# Crystals of three elements: minimum direct gap, elastic constant C44 and volume per atom

Here we have 16 crystals of three elements, and the table gives their minimum direct gap, elastic constant C44 and volume per atom as we calculate them with AM05 in SIESTA 5.4.2.

```
crystal   structure  minimum direct gap (eV)  C44 (GPa)  volume per atom (Å³)
SiCO4         F-43m                      6.2         85                13.609
SnClF        P4/nmm                      2.8         18                19.463
Li2GeN2      I4/mmm                      2.3          2                15.113
AlInO3          R3m                      2.3        103                11.102
TiSnO3         P4mm                      2.3         30                13.149
YAlN2          R-3m                      2.0        112                11.362
Ga2CdO4         I-4                      1.8         39                14.470
BaMg2Sb2      P-3m1                      1.6         29                31.993
NbCu3Te4      P-43m                      1.4         22                26.153
TiHgN2         P3m1                      1.3         18                14.147
ZrSF2        P4/mmm                      1.2         21                21.241
MgHgS2          R3m                      0.9         14                24.521
ZnCd3Se4      P-43m                      0.8         25                26.660
MgCdO2         P3m1                      0.8         27                14.351
YAlN2        P4/mmm                      0.4        149                11.997
GaB3P4        P-43m                      0.3        130                13.721
```

When the volume per atom goes up, the elastic constant C44 mostly goes down. Take BaMg2Sb2 and Li2GeN2. The volume per atom of BaMg2Sb2 is larger, 31.993 Å³ against 15.113 Å³, but its elastic constant C44, 29 GPa, is higher than that of Li2GeN2, 2 GPa. We also see it for ZnCd3Se4 compared with SnClF: ZnCd3Se4 has the larger volume per atom, 26.660 Å³ to 19.463 Å³, while its elastic constant C44 of 25 GPa is higher than the 18 GPa we get for SnClF.